Computed values for crystals of three elements: shear modulus, longitudinal speed of sound, mean nearest-neighbour distance and Poisson's ratio

The table summarizes LDA results from SIESTA 5.4.2 for the shear modulus, longitudinal speed of sound, mean nearest-neighbour distance and Poisson's ratio of 17 crystals of three elements.

| crystal | shear modulus (GPa) | longitudinal speed of sound (km/s) | mean nearest-neighbour distance (Å) | Poisson's ratio |
|---|---|---|---|---|
| Pt2NCl (P-4m2) | 17 | 3.870 | 2.111 | 0.45 |
| Zn2PI (P3m1) | 17 | 3.644 | 2.385 | 0.32 |
| BaSrH4 (P4/mmm) | 22 | 4.320 | 2.554 | 0.25 |
| ZnCuS2 (P-4m2) | 23 | 5.216 | 2.246 | 0.38 |
| Ga2InSb3 (P3m1) | 26 | 3.870 | 2.660 | 0.28 |
| InAlSb2 (P-4m2) | 27 | 4.138 | 2.700 | 0.28 |
| ZnSnAs2 (P-4m2) | 32 | 4.393 | 2.486 | 0.29 |
| NaAlGe (half-Heusler) | 37 | 5.533 | 2.703 | 0.21 |
| CaMg3Se4 (Pm-3m) | 43 | 5.393 | 2.770 | 0.22 |
| LiAlGe (half-Heusler) | 57 | 6.405 | 2.563 | 0.16 |
| MgNi2Sn (Heusler) | 59 | 5.340 | 2.613 | 0.32 |
| LiGa2Co (Heusler) | 60 | 5.391 | 2.483 | 0.30 |
| HfPtGe (half-Heusler) | 70 | 4.567 | 2.625 | 0.33 |
| VIrSi (half-Heusler) | 81 | 5.802 | 2.453 | 0.34 |
| ZrCoAs (half-Heusler) | 91 | 6.094 | 2.486 | 0.28 |
| IrRuO4 (I4_1md) | 95 | 6.784 | 1.926 | 0.37 |
| Ga2CoRu (Heusler) | 96 | 5.849 | 2.516 | 0.31 |

The Poisson's ratio spans from 0.16 for LiAlGe up to 0.45 for Pt2NCl. In this set the mean nearest-neighbour distance and the Poisson's ratio pull in opposite directions: where the mean nearest-neighbour distance is larger, the Poisson's ratio is mostly lower. Not every crystal follows this pattern. Compare HfPtGe and ZrCoAs, whose mean nearest-neighbour distance values are 2.625 Å and 2.486 Å, respectively. Although the mean nearest-neighbour distance of HfPtGe is larger, its Poisson's ratio (0.33) is higher than that of ZrCoAs (0.28). The mean Poisson's ratio is 0.22 among the 3 crystals that contain aluminium and 0.32 among the rest.